## Calculated surface energy and mean nearest-neighbour distance for films with (100) faces that contain nitrogen

Scope: 10 films with (100) faces that contain nitrogen. Quantities: surface energy and mean nearest-neighbour distance. All were calculated with PET-OMat-S in UPET 0.3.1.

```json
[
  {"crystal": "Ta2Nb3N5(100)", "crystal structure": "C2", "film": "10.3 Å", "surface energy (J/m²)": 2.71, "mean nearest-neighbour distance (Å)": 2.164},
  {"crystal": "GaB2N3(100)", "crystal structure": "Imm2", "film": "8.2 Å", "surface energy (J/m²)": 1.41, "mean nearest-neighbour distance (Å)": 1.593},
  {"crystal": "TaWN2(100)", "crystal structure": "Imm2", "film": "4.4 Å", "surface energy (J/m²)": 2.29, "mean nearest-neighbour distance (Å)": 2.101},
  {"crystal": "Ga3As2N(100)", "crystal structure": "I-4m2", "film": "7.6 Å", "surface energy (J/m²)": 0.45, "mean nearest-neighbour distance (Å)": 2.208},
  {"crystal": "HfTiN2(100)", "crystal structure": "C2/m", "film": "9.3 Å", "surface energy (J/m²)": 2.39, "mean nearest-neighbour distance (Å)": 2.084},
  {"crystal": "Ti5MoN6(100)", "crystal structure": "C2/m", "film": "8.9 Å", "surface energy (J/m²)": 2.40, "mean nearest-neighbour distance (Å)": 2.058},
  {"crystal": "Sc2AlIn2N5(100)", "crystal structure": "C2/m", "film": "18.3 Å", "surface energy (J/m²)": 2.18, "mean nearest-neighbour distance (Å)": 2.160},
  {"crystal": "P3N5(100)", "crystal structure": "Imm2", "film": "3.9 Å", "surface energy (J/m²)": 2.26, "mean nearest-neighbour distance (Å)": 1.581},
  {"crystal": "Ti2N(100)", "crystal structure": "rutile", "film": "19.8 Å", "surface energy (J/m²)": 2.55, "mean nearest-neighbour distance (Å)": 2.070},
  {"crystal": "Nb4CN2(100)", "crystal structure": "I-4m2", "film": "6.6 Å", "surface energy (J/m²)": 1.47, "mean nearest-neighbour distance (Å)": 2.133}
]
```

The mean nearest-neighbour distance does not follow the surface energy in any clear way in this set. Compare TaWN2(100) and P3N5(100). Surface energy: 2.29 J/m² and 2.26 J/m², almost equal. Mean nearest-neighbour distance: 2.101 Å and 1.581 Å, clearly apart.